# Calculated mean nearest-neighbour distance and density for crystals of three elements

None of the numbers in this table were measured. They are the mean nearest-neighbour distance and density of 14 crystals of three elements, computed with SevenNet-l3i5 in SevenNet 0.13.0. Only the mean atomic mass does not come from the calculations, since it is determined by the formula.

| crystal | structure | mean nearest-neighbour distance (Å) | density (g/cm³) | mean atomic mass (u) |
|---|---|---|---|---|
| EuPbS2 | R-3m | 2.9630 | 6.6 | 105.82 |
| TiRuO4 | Cmmm | 1.9775 | 5.5 | 35.49 |
| CaVO3 | cubic perovskite | 2.0821 | 4.1 | 27.80 |
| MgGa2O4 | I4/mmm | 1.8262 | 4.9 | 32.54 |
| MgCd2O3 | P3m1 | 2.1102 | 5.3 | 49.52 |
| TaCrN2 | P-3m1 | 2.0903 | 11.2 | 65.24 |
| CaMg2As2 | P-3m1 | 2.7503 | 3.3 | 47.71 |
| NaZnAs | P4/nmm | 2.7706 | 4.3 | 54.43 |
| GdCo3B2 | P6/mmm | 2.2309 | 8.9 | 59.28 |
| PbTiO3 | Amm2 | 1.9864 | 7.7 | 60.61 |
| TiSnC2 | R-3m | 2.2594 | 6.7 | 47.65 |
| TiWO5 | Amm2 | 1.9102 | 5.5 | 44.53 |
| GaPd5As | P4/mmm | 2.5976 | 10.1 | 96.68 |
| NiRuGe4 | R-3m | 2.4726 | 7.7 | 75.05 |

The density and the mean atomic mass are broadly linked, in that crystals with a higher density mostly show a higher mean atomic mass. One exception is GdCo3B2. Its density of 8.9 g/cm³ is higher than the 6.6 g/cm³ of EuPbS2, but its mean atomic mass, at 59.28 u, is lower than that of EuPbS2, at 105.82 u. At first it may seem odd that EuPbS2 is less dense than GdCo3B2 while having the heavier atoms. The reason is that each atom takes up more room, 26.615 Å³ compared with 11.034 Å³, and that more than offsets the extra mass. EuPbS2 and TiSnC2 are a near match in density (6.6 g/cm³ and 6.7 g/cm³) but not in mean atomic mass, which is 105.82 u for EuPbS2 and 47.65 u for TiSnC2.